This table contains density, mean nearest-neighbour distance and formation energy of 10 crystals of space group P4mm that contain nitrogen. The values come from PBEsol calculations run in VASP. The column for mean atomic mass is computed from the formula alone.

| crystal | mean atomic mass (u) | density (g/cm³) | mean nearest-neighbour distance (Å) | formation energy (eV/atom) |
|---|---|---|---|---|
| YSc4AlN6 | 31.65 | 4.60 | 2.146 | -1.810 |
| In3Au3Bi2N2 | 138.13 | 11.14 | 2.402 | 0.459 |
| ZrHfN2 | 74.43 | 10.69 | 2.247 | -1.974 |
| In3Au3P2N2 | 102.53 | 9.10 | 2.316 | 0.575 |
| In3Au3Sb2N2 | 120.69 | 9.96 | 2.381 | 0.464 |
| Ti2HgN2 | 64.87 | 6.75 | 2.053 | -0.949 |
| Sr2TaGaN4 | 60.24 | 6.71 | 2.082 | -0.962 |
| In3Au3As2N2 | 111.32 | 9.66 | 2.337 | 0.501 |
| Sr2GaAsN4 | 46.99 | 5.55 | 2.049 | -0.424 |
| Sr2NbGaN4 | 49.24 | 5.51 | 2.081 | -0.922 |

The data show a tendency for mean atomic mass to increase with mean nearest-neighbour distance: entries with a larger mean nearest-neighbour distance mostly have a higher mean atomic mass. Compared with Ti2HgN2, YSc4AlN6 has a larger mean nearest-neighbour distance (2.146 Å against 2.053 Å) but a lower mean atomic mass (31.65 u against 64.87 u), contrary to the tendency.

Of all entries, In3Au3Bi2N2 shows the largest mean nearest-neighbour distance (2.402 Å) and Sr2GaAsN4 the smallest (2.049 Å). Going down the group in In3Au3P2N2 2.316 Å, In3Au3As2N2 2.337 Å, In3Au3Sb2N2 2.381 Å, In3Au3Bi2N2 2.402 Å, the mean nearest-neighbour distance becomes larger each time.